Below are 10 point defects in crystals that contain oxygen with their maximum atomic spin moment and maximum gap near the Fermi level. All values were calculated with PBE0 using VASP. The crystal structures were relaxed with r2SCAN before these calculations.

```json
[
  {"crystal": "WO3", "crystal structure": "ReO3 type", "defect": "N-doped, cell of 32 atoms", "max. spin moment of an atom (μB)": 0.60, "max. gap near the Fermi level (eV)": 0.9},
  {"crystal": "Ba3Zr2O7", "crystal structure": "I4/mmm", "defect": "P-doped, cell of 24 atoms", "max. spin moment of an atom (μB)": 0.38, "max. gap near the Fermi level (eV)": 2.0},
  {"crystal": "BaTiO3", "crystal structure": "Pm", "defect": "Ti vacancy, cell of 29 atoms", "max. spin moment of an atom (μB)": 0.61, "max. gap near the Fermi level (eV)": 2.0},
  {"crystal": "WSnO4", "crystal structure": "P2_13", "defect": "Ga-doped, cell of 24 atoms", "max. spin moment of an atom (μB)": 0.46, "max. gap near the Fermi level (eV)": 3.0},
  {"crystal": "Ta2NbSbO10", "crystal structure": "Cm", "defect": "5% N", "max. spin moment of an atom (μB)": 0.57, "max. gap near the Fermi level (eV)": 3.1},
  {"crystal": "TiGeO4", "crystal structure": "I4_1/a", "defect": "Nb-doped, cell of 24 atoms", "max. spin moment of an atom (μB)": 0.46, "max. gap near the Fermi level (eV)": 3.3},
  {"crystal": "K3NbO8", "crystal structure": "I-42m", "defect": "16.7% Ca", "max. spin moment of an atom (μB)": 0.46, "max. gap near the Fermi level (eV)": 3.5},
  {"crystal": "CaSnO3", "crystal structure": "R-3", "defect": "12.5% Ga", "max. spin moment of an atom (μB)": 0.15, "max. gap near the Fermi level (eV)": 4.2},
  {"crystal": "ScAlO3", "crystal structure": "R3c", "defect": "H interstitial, cell of 71 atoms", "max. spin moment of an atom (μB)": 0.24, "max. gap near the Fermi level (eV)": 6.3},
  {"crystal": "MgSiO3", "crystal structure": "R-3", "defect": "In-doped, cell of 40 atoms", "max. spin moment of an atom (μB)": 0.10, "max. gap near the Fermi level (eV)": 6.4}
]
```

Among these, the Ti vacancy in BaTiO3 has the largest maximum atomic spin moment (0.61 μB) and In-doped MgSiO3 has the smallest maximum atomic spin moment (0.10 μB). There is a general tendency here: the maximum gap near the Fermi level is mostly smaller where the maximum atomic spin moment is larger. Compare Ta2NbSbO10 with 5% N with P-doped Ba3Zr2O7. Although the maximum atomic spin moment of Ta2NbSbO10 with 5% N is larger (0.57 μB against 0.38 μB), its maximum gap near the Fermi level is larger, at 3.1 eV against 2.0 eV.